Logged here are 9 films with (0001) faces with their net spin moment per atom and mean nearest-neighbour distance, computed at the PBEsol level using Quantum ESPRESSO.

\begin{tabular}{lrrrr}
\hline
crystal & crystal structure & film & net moment per atom (μB) & mean nearest-neighbour distance (Å) \\
\hline
CrSn2(0001) & P6\_422 & 9.9 Å & 1.0 & 2.800 \\
TiCoO3(0001) & R-3 & 9.2 Å & 0.6 & 1.879 \\
Co2Rh3(0001) & – & 11 Å, Co at the surface & 1.0 & 2.539 \\
Fe2Ni(0001) & CdI2 type & 4.8 Å & 2.1 & 2.322 \\
Ti9InSn2(0001) & – & 7 Å, Sn at the surface & 0.5 & 2.842 \\
CoRu(0001) & – & 8 Å, Co at the surface & 0.9 & 2.500 \\
Ni(0001) & hcp & 8.0 Å & 0.7 & 2.433 \\
VSi2(0001) & P6\_222 & 10.6 Å & 0.2 & 2.467 \\
CoNi2(0001) & P-3m1 & 12.0 Å & 1.0 & 2.427 \\
\hline
\end{tabular}

Mean nearest-neighbour distance and net spin moment per atom do not appear to be connected in any clear way across these crystals. For net spin moment per atom, the extremes are Fe2Ni(0001) at 2.1 μB and VSi2(0001) at 0.2 μB, the former being the largest and the latter the smallest in the set.